The table lists the mean nearest-neighbour distance, density and formation energy of 15 crystals of three elements, calculated with PBEsol in VASP. We take the mean atomic mass from the formula, not from the calculations.

```
crystal            mean nearest-neighbour distance (Å)  density (g/cm³)  formation energy (eV/atom)  mean atomic mass (u)
Si3Pb2C5 (R3m)                                    1.97              7.0                      0.6765                  55.9
InCu2Sb (P4/mmm)                                  2.88              8.5                      0.2187                  90.9
MnFe6Pt (P4/mmm)                                  2.45             10.4                      0.0268                  73.1
VMoSe5 (I4mm)                                     2.31              3.7                      0.0012                  77.4
GaTlTe2 (P4/mmm)                                  3.10              7.6                     -0.0123                 132.3
Li3MgTl4 (P-4m2)                                  3.05              7.9                     -0.1268                 107.8
Cu5PdSn2 (Pmm2)                                   2.63              9.7                     -0.1296                  82.7
Zn4SnSe5 (I4/mmm)                                 2.61              6.4                     -0.3827                  77.5
RbCdSb (P4/nmm)                                   3.18              5.3                     -0.3845                 106.5
Na2Ag4S3 (C2/m)                                   2.56              5.4                     -0.4189                  63.7
Ta3VC2 (P3m1)                                     2.13             13.2                     -0.5859                 103.0
Nb2CN (Pmmm)                                      2.20              8.2                     -0.9269                  53.0
MgCd7O8 (Cm)                                      2.12              6.2                     -1.2268                  58.7
Zr2CN (Pnma)                                      2.31              7.0                     -1.3181                  52.1
LuTi3N4 (Pm-3m)                                   2.17              7.6                     -1.8240                  46.8
```

The largest mean nearest-neighbour distance belongs to RbCdSb (3.18 Å), the smallest to Si3Pb2C5 (1.97 Å). Where the mean atomic mass is higher, the mean nearest-neighbour distance is mostly larger too. The tendency does not hold between Ta3VC2 and Na2Ag4S3: the mean atomic mass is 103.0 u for Ta3VC2 and 63.7 u for Na2Ag4S3, but the mean nearest-neighbour distance is 2.13 Å for Ta3VC2 and 2.56 Å for Na2Ag4S3, so Ta3VC2 has the smaller mean nearest-neighbour distance.